Data on crystals of space group P31m that contain oxygen: band gap, lattice parameter a and formation energy

The band gap, lattice parameter a and formation energy of the 10 crystals of space group P31m that contain oxygen in the following table are calculated values, obtained with r2SCAN as implemented in VASP.

```
crystal     band gap (eV)  a (Å)  formation energy (eV/atom)
MgCd5O6               0.6   6.20                       −1.47
MgCd3Co2O6            0.0   5.87                       −1.40
MgZn2Cd3O6            0.7   5.87                       −1.58
Cd5CuO6               0.0   6.31                       −1.05
ZnCd5O6               0.2   6.20                       −1.26
Cd5NiO6               0.0   6.22                       −1.11
LuY3Al2O9             4.7   5.87                       −3.58
Lu2Y3AlO9             5.0   6.12                       −3.75
MgCd3Cu2O6            0.0   5.93                       −1.17
Zn6Te5O               0.4   7.16                       −0.65
```

The formation energy is highest for Zn6Te5O, at −0.65 eV/atom, and lowest for Lu2Y3AlO9, at −3.75 eV/atom. There is a general tendency for the formation energy to be lower in crystals whose band gap is larger. This is not without exceptions. Zn6Te5O, whose band gap of 0.4 eV is larger than that of MgCd3Co2O6 (0.0 eV), has a formation energy of −0.65 eV/atom, which is higher than the −1.40 eV/atom of MgCd3Co2O6. Averaged over the 7 entries that contain cadmium, the formation energy is −1.29 eV/atom, compared with −2.66 eV/atom for the rest.